# Crystals of three elements compared by mean nearest-neighbour distance and electron mean free path at 300 K

The table collects calculated mean nearest-neighbour distance and electron mean free path at 300 K for 9 crystals of three elements. The method was r2SCAN, and the unnamed program.

```
crystal   structure  mean nearest-neighbour distance (Å)  electron mean free path at 300 K (nm)
TiTaC2          R3m                                 2.05                                      7
Ti4CN2        I-4m2                                 2.07                                      3
VW2N3           R32                                 2.13                                      4
LuRh3B        Pm-3m                                 2.24                                      6
Al4Ni5Cu     P4/mmm                                 2.46                                     18
NbAl2W5       P-4m2                                 2.57                                      8
In2Cu2Au       P3m1                                 2.60                                     15
TiAlRu2     Heusler                                 2.62                                      4
Li2TiAl     Heusler                                 2.67                                      3
```

The electron mean free path at 300 K and the mean nearest-neighbour distance of these crystals do not appear to be related in any clear way. Of all the crystals listed, Li2TiAl has the largest mean nearest-neighbour distance (2.67 Å) and TiTaC2 the smallest (2.05 Å).